I ran PBE calculations in GPAW for 8 crystals of space group R-3m, and the table collects the resulting density of states near the Fermi level and formation energy. I include the mean atomic mass for reference. It depends only on the formula.

```
crystal,mean atomic mass (u),DOS within 0.2 eV of the Fermi level (states/eV per atom),formation energy (eV/atom)
ZrVC2,41.55,0.46,-0.61
Zr2CN,52.12,0.26,-1.40
ZrMoSi2,60.84,0.66,-0.26
ZrHfC2,73.43,0.15,-0.96
NiRuGe4,75.05,0.52,-0.12
Li2NiAg4Pt,87.39,0.37,-0.09
Cu3Rh3Sn2,92.10,0.64,-0.08
TiTaGe2,93.52,0.62,-0.21
```

- Crystals with a higher formation energy mostly turn out to have a higher mean atomic mass as well.
- The tendency does not hold for Li2NiAg4Pt compared with TiTaGe2. Although the formation energy of Li2NiAg4Pt is higher (-0.09 eV/atom against -0.21 eV/atom), its mean atomic mass, 87.39 u, is lower than the 93.52 u of TiTaGe2.
- The 3 crystals that contain carbon average -0.99 eV/atom in formation energy. The remaining ones average -0.15 eV/atom.